The table holds density and mean nearest-neighbour distance for 9 crystals of space group I4_1md. The values come from PBEsol calculations run in Quantum ESPRESSO 7.5. The mean atomic mass column follows directly from each formula.

```
crystal,density (g/cm³),mean atomic mass (u),mean nearest-neighbour distance (Å)
MoAs,8.91,85,2.5355
TaRhO4,8.71,58,1.9586
WMoN,13.74,98,2.0856
TiSiO4,4.26,23,1.7907
BaInP,5.41,94,2.8266
SiPbO4,7.57,50,1.8174
RhSbO4,7.12,48,2.0028
LaIrGe,10.11,135,2.6544
HfNbCN,10.95,74,2.2106
```

As a rule, a larger mean nearest-neighbour distance goes with a higher mean atomic mass, though not in every case. Compare MoAs with WMoN: mean nearest-neighbour distance 2.5355 Å against 2.0856 Å, mean atomic mass 85 u against 98 u. The mean nearest-neighbour distance of MoAs is larger, yet its mean atomic mass is lower.